This table covers 11 elemental crystals. For each of them it gives the density and volume per atom. The values come from PBE calculations run in VASP.

| crystal | structure | density (g/cm³) | volume per atom (Å³) |
|---|---|---|---|
| Pd | Cmcm | 11.5 | 15.35 |
| P | P-6m2 | 2.9 | 17.73 |
| Si | Ia-3 | 2.5 | 18.43 |
| Mo | diamond | 6.9 | 23.05 |
| Sb | P3_121 | 6.7 | 30.01 |
| Te | hcp | 6.7 | 31.40 |
| Tm | hcp | 8.1 | 34.59 |
| Ca | P4_2/mnm | 1.6 | 42.16 |
| Ca | C2/m | 1.6 | 42.61 |
| Rb | P-1 | 1.5 | 94.02 |
| Rb | P4/mmm | 1.4 | 104.94 |

Sorted by volume per atom, the table starts with Pd at 15.35 Å³. It ends with Rb (P4/mmm) at 104.94 Å³. The density and the volume per atom tend to move in opposite directions. This holds for most entries. Tm does not fit this pattern when set beside P. Its density is higher, 8.1 g/cm³ against 2.9 g/cm³. Its volume per atom is larger, 34.59 Å³ against 17.73 Å³. Despite a larger volume per atom, Tm has the higher density. This follows from its mean atomic mass of 168.93 u. The corresponding value for P is 30.97 u. The mass ratio exceeds the volume ratio.